# Calculated mean nearest-neighbour distance, formation energy and longitudinal speed of sound of crystals that contain cobalt

This table covers 10 crystals that contain cobalt. Their mean nearest-neighbour distance, formation energy and longitudinal speed of sound were calculated with PET-OMat-S using UPET.

| crystal | mean nearest-neighbour distance (Å) | formation energy (eV/atom) | longitudinal speed of sound (km/s) |
|---|---|---|---|
| Sc2V2CoCu (P4/mmm) | 2.675 | 0.000 | 5.347 |
| Mn2Al3InCo2 (Fmmm) | 2.574 | −0.172 | 5.622 |
| CoRh (Pm) | 2.534 | 0.067 | 5.299 |
| MnCo2Ni4Pd (Pmm2) | 2.507 | 0.000 | 5.431 |
| CoRhMo6 (Pm-3) | 2.502 | 0.024 | 5.949 |
| Al8Fe4CoNi3 (Pm-3m) | 2.469 | −0.500 | 7.296 |
| CoNi2Ge6 (I4/mmm) | 2.456 | −0.167 | 4.682 |
| CoPtRu2Si8 (P2/m) | 2.386 | −0.378 | 5.748 |
| Ti3CoNi4Si4 (Pm) | 2.358 | −0.707 | 6.683 |
| Co2NiS4 (C2/m) | 2.245 | −0.382 | 5.769 |

A higher formation energy goes, on the whole, with a larger mean nearest-neighbour distance. Against the trend, CoRhMo6 combines a higher formation energy than Mn2Al3InCo2 (0.024 eV/atom versus −0.172 eV/atom) with a smaller mean nearest-neighbour distance (2.502 Å versus 2.574 Å). The formation energy ranges from −0.707 eV/atom for Ti3CoNi4Si4 to 0.067 eV/atom for CoRh.